### Calculated volume per atom and band gap on the k-point mesh of crystals of space group P-1

For 8 crystals of space group P-1, the volume per atom and band gap on the k-point mesh were calculated with PBE+U, using VASP 6.6.1, and the results are collected in the following table. Gaps under 0.1 eV are given as zero.

```
crystal	volume per atom (Å³)	gap on the k-point mesh (eV)
K4MnSi2O7	17.8	1.65
Rb2CrI6O18	17.0	0.90
K4CaCo3F12	15.8	3.28
RbCrSi3O8	14.8	2.33
La4MnFe3O12	12.5	0.78
V4Mn3Fe2O18	11.4	0.63
CrNi4Ag5O10	11.3	0.00
Li4TiV3O8	9.4	0.31
```

Within this set, the largest volume per atom belongs to K4MnSi2O7 (17.8 Å³), while the smallest volume per atom is found for Li4TiV3O8 (9.4 Å³). Crystals with a larger volume per atom tend, on the whole, to have a larger band gap on the k-point mesh as well. K4MnSi2O7 departs from this trend. Its volume per atom is larger than that of K4CaCo3F12 (17.8 Å³ against 15.8 Å³), yet its band gap on the k-point mesh is smaller (1.65 eV against 3.28 eV).